## Table of lattice parameter b and lattice parameter a for crystals of space group P2/m that contain oxygen

For 6 crystals of space group P2/m that contain oxygen, the lattice parameter b and lattice parameter a were calculated at the revPBE level using SIESTA 5.4.2. The results are collected in the following table.

| crystal | b (Å) | a (Å) |
|---|---|---|
| Si3SnO8 | 2.859 | 4.375 |
| Ti3NbO8 | 2.996 | 4.730 |
| HfSi3O8 | 2.850 | 4.394 |
| Si3GeO8 | 2.769 | 4.320 |
| ScInCu2O4 | 3.329 | 5.801 |
| TiSi3O8 | 2.764 | 4.357 |

As a rule, though not without exception, a crystal with a larger lattice parameter a also has a larger lattice parameter b. An exception: HfSi3O8 has a larger lattice parameter a than Si3SnO8 (4.394 Å and 4.375 Å), but the lattice parameter b of HfSi3O8, 2.850 Å, is smaller than that of Si3SnO8, 2.859 Å. At one end of the lattice parameter a range stands ScInCu2O4 with 5.801 Å. At the other end stands Si3GeO8 with 4.320 Å.